Computed transverse speed of sound and volume per atom for crystals with the zinc-blende structure

The table below lists the transverse speed of sound and volume per atom of 6 crystals with the zinc-blende structure. I calculated all values with PBE+D4 in VASP.

```
crystal,transverse speed of sound (km/s),volume per atom (Å³)
GaSb,2.253,28.51
AlSb,2.628,29.13
GaAs,2.847,22.72
AlP,4.466,20.24
GaP,3.586,20.04
InP,2.568,25.55
```

The transverse speed of sound and the volume per atom tend to move in opposite directions: where the transverse speed of sound is higher, the volume per atom is mostly smaller. Not every pair follows this. For AlSb the transverse speed of sound is 2.628 km/s and for GaSb it is 2.253 km/s, so AlSb has the higher transverse speed of sound, yet the volume per atom of AlSb, 29.13 Å³, is larger than that of GaSb, 28.51 Å³.

The transverse speed of sound is highest for AlP, with 4.466 km/s, and lowest for GaSb, with 2.253 km/s. Split into two groups, the table gives a mean transverse speed of sound of 3.540 km/s for the 3 crystals that contain phosphorus and 2.576 km/s for all others. In the series GaP 3.586 km/s, GaAs 2.847 km/s, GaSb 2.253 km/s, one element moves down its group and the transverse speed of sound decreases every time.